### Results for films that contain fluorine: ionisation energy, electron affinity and minimum direct gap

The table below lists the ionisation energy, electron affinity and minimum direct gap of 10 films that contain fluorine, all calculated with HSE06@PBE in GPAW 26.7.0. The geometries going into these calculations come from a prior relaxation with PBE.

| crystal | crystal structure | film | ionisation energy (eV) | electron affinity (eV) | minimum direct gap (eV) |
|---|---|---|---|---|---|
| CdF2(111) | – | 10 Å, F at the surface | 10.0 | 4.9 | 5.4 |
| MgF2(100) | rutile | 7.0 Å | 11.3 | 2.8 | 8.7 |
| BaGeF6(11-20) | R-3m | 3.7 Å | 10.6 | 2.5 | 8.2 |
| SnF2(001) | P4_12_12 | 6.3 Å | 6.3 | 2.4 | 4.2 |
| CaMgF4(010) | Cmmm | 10.7 Å | 9.8 | 2.0 | 7.9 |
| PbF2(001) | Pnma | 11.7 Å | 7.6 | 2.0 | 5.9 |
| K2SiF6(110) | Fm-3m | 11.7 Å | 10.1 | 1.3 | 8.9 |
| NaF(001) | rock salt | 11.7 Å | 8.6 | 0.9 | 7.7 |
| BaCaF4(11-20) | R-3m | 6.3 Å | 8.0 | 0.8 | 7.2 |
| CsKY2F8(11-20) | – | 8 Å, Cs at the surface | 9.1 | 0.8 | 8.4 |

Among the crystals in the table, K2SiF6(110) has the largest minimum direct gap at 8.9 eV, and SnF2(001) has the smallest at 4.2 eV. Crystals with a higher ionisation energy tend to have a larger minimum direct gap as well, though not in every case.

One exception is CdF2(111). Its ionisation energy is higher than that of NaF(001) (10.0 eV against 8.6 eV), yet its minimum direct gap is smaller (5.4 eV against 7.7 eV). Similar ionisation energy does not guarantee similar minimum direct gap: CdF2(111) has 10.0 eV and 5.4 eV, while K2SiF6(110) has 10.1 eV and 8.9 eV.